Computed minimum direct gaps, crystals that contain germanium

The table lists the minimum direct gaps of 11 crystals that contain germanium, calculated with r2SCANh in the unnamed code. Before these calculations, the crystal structures were relaxed with PBEsol. The mean atomic mass follows directly from the formula and is not a calculated value.

```
crystal	minimum direct gap (eV)	mean atomic mass (u)
ZrHfGe2O6 (Pmm2)	2.8	51.1
GeO2 (rutile)	3.3	34.9
ScInSiGeO7 (P1)	4.9	33.9
GeO2 (Pbcn)	3.6	34.9
GeSn2N4 (P2_1/m)	1.7	52.3
GeO2 (P4_2/mnm)	3.3	34.9
ZrSiGe2O6 (Pmm2)	3.3	36.1
HfSiGe2O8 (Pm)	3.4	40.0
ScGeSbSe4 (I-4m2)	0.4	79.3
GeO2 (P3_221)	5.1	34.9
GeO2 (I-42d)	5.7	34.9
```

Where the mean atomic mass is higher, the minimum direct gap tends to be smaller. An exception: HfSiGe2O8 has a higher mean atomic mass than GeO2 (rutile) (40.0 u against 34.9 u), and still its minimum direct gap of 3.4 eV is larger than that of GeO2 (rutile), 3.3 eV. The largest minimum direct gap belongs to GeO2 (I-42d), at 5.7 eV, and the smallest minimum direct gap to ScGeSbSe4, at 0.4 eV.